Point defects in crystals that contain hydrogen: defect formation energy, density of states near the Fermi level, outward shift of the neighbours and maximum shift of a host atom

This table collects defect formation energy, density of states near the Fermi level, outward shift of the neighbours and maximum shift of a host atom for 6 point defects in crystals that contain hydrogen, each calculated with PBEsol in GPAW 26.7.0.

```
crystal	crystal structure	defect	defect formation energy (eV)	DOS within 0.4 eV of the Fermi level (states/eV per atom)	mean outward shift of neighbours (Å)	max. shift of a host atom (Å)
Li4RhH4	I4/m	H vacancy, cell of 35 atoms	0.95	0.1	0.07	0.12
Sr2AsH	P4/mmm	As vacancy, cell of 31 atoms	3.34	0.1	0.08	0.08
HfH2	I4/mmm	Hf vacancy, cell of 47 atoms	0.31	0.2	-0.03	0.06
ScTiH4	R-3m	Sc-on-Ti antisite, cell of 24 atoms	-0.53	0.3	0.08	0.08
SrTiCuH6	F-43m	Ti-on-Sr antisite, cell of 36 atoms	1.32	0.3	0.12	0.32
TiH2	fluorite	Ti vacancy, cell of 47 atoms	2.51	0.4	-0.05	0.05
```

Crystals with a larger maximum shift of a host atom mostly have a larger outward shift of the neighbours as well. The trend does not hold for the H vacancy in Li4RhH4 and the As vacancy in Sr2AsH. Although the maximum shift of a host atom of the H vacancy in Li4RhH4 is larger (0.12 Å versus 0.08 Å), its outward shift of the neighbours is smaller (0.07 Å versus 0.08 Å). At the top of the range in maximum shift of a host atom stands the Ti-on-Sr antisite in SrTiCuH6 with 0.32 Å. At the bottom stands the Ti vacancy in TiH2 with 0.05 Å. These are neutral defects, and their energies take the pure elements as the source and sink of atoms.